Calculations with optB88-vdW, run in CP2K, supplied the elastic constant C44, density and elastic constant C11 of the 11 crystals that contain palladium collected in the table below.

| crystal | C44 (GPa) | density (g/cm³) | C11 (GPa) |
|---|---|---|---|
| PdP2 (Pa-3) | 69.59 | 5.718 | 302.24 |
| Hf2Pd (I4/mmm) | 76.40 | 13.171 | 224.20 |
| ScPd3 (Cu3Au type) | 84.87 | 9.422 | 207.26 |
| Zr2Pd (I4/mmm) | 62.17 | 7.882 | 195.71 |
| HfPdSn (half-Heusler) | 63.45 | 10.292 | 178.51 |
| ZrPdSn (half-Heusler) | 58.98 | 7.916 | 174.15 |
| TiPdGe (half-Heusler) | 66.46 | 7.049 | 167.34 |
| TiPdSn (half-Heusler) | 52.00 | 7.454 | 159.31 |
| LuPd2Sn (Heusler) | 51.15 | 10.934 | 138.00 |
| PdTe (NiAs type) | 20.75 | 8.487 | 121.05 |
| CaCdPd2 (Heusler) | 43.18 | 7.824 | 79.72 |

The highest elastic constant C11 in the table belongs to PdP2, at 302.24 GPa, while CaCdPd2 sits at the other end with 79.72 GPa. Broadly speaking, a higher elastic constant C44 goes hand in hand with a higher elastic constant C11 in this table. Not every crystal follows suit. Although ScPd3 exceeds PdP2 in elastic constant C44, with 84.87 GPa against 69.59 GPa, its elastic constant C11 of 207.26 GPa is lower than that of PdP2, which is 302.24 GPa. Replacing a single element with the next one down its group of the periodic table raises the elastic constant C11 at every step: TiPdSn 159.31 GPa, ZrPdSn 174.15 GPa, HfPdSn 178.51 GPa.